The table lists the band gap, ionisation energy and mean nearest-neighbour distance of 9 films that contain mercury, calculated with r2SCAN in the unnamed plane-wave code.

| crystal | crystal structure | film | band gap (eV) | ionisation energy (eV) | mean nearest-neighbour distance (Å) |
|---|---|---|---|---|---|
| MgHgTe2(11-20) | R3m | 9.2 Å | 1.6 | 5.611 | 2.762 |
| ZnHg2Te3(010) | Imm2 | 13.3 Å | 0.9 | 5.172 | 2.700 |
| HgZnTe2(110) | I-42d | 8.9 Å | 1.5 | 5.299 | 2.654 |
| Hg3TeS2(11-20) | P3m1 | 6.6 Å | 1.1 | 5.526 | 2.562 |
| MgCdHg3S5(100) | Imm2 | 6.2 Å | 1.2 | 5.631 | 2.476 |
| Ag2HgGeSe4(100) | I-42m | 14.7 Å | 0.7 | 6.057 | 2.455 |
| BeCdHgSe3(11-20) | P3m1 | 4.1 Å | 2.4 | 6.180 | 2.372 |
| ZnHgS2(10-10) | P6_3mc | 6.8 Å | 1.3 | 5.740 | 2.320 |
| Mg2ZnHgO4(010) | Amm2 | 12.0 Å | 0.8 | 5.673 | 1.967 |

Of all entries, MgHgTe2(11-20) reaches the largest mean nearest-neighbour distance (2.762 Å) and Mg2ZnHgO4(010) the smallest (1.967 Å). In most pairs, the crystal with the larger mean nearest-neighbour distance has the lower ionisation energy. Compare MgHgTe2(11-20) with HgZnTe2(110): the mean nearest-neighbour distance is 2.762 Å against 2.654 Å, while the ionisation energy is 5.611 eV against 5.299 eV, so MgHgTe2(11-20) has the higher ionisation energy despite the larger mean nearest-neighbour distance.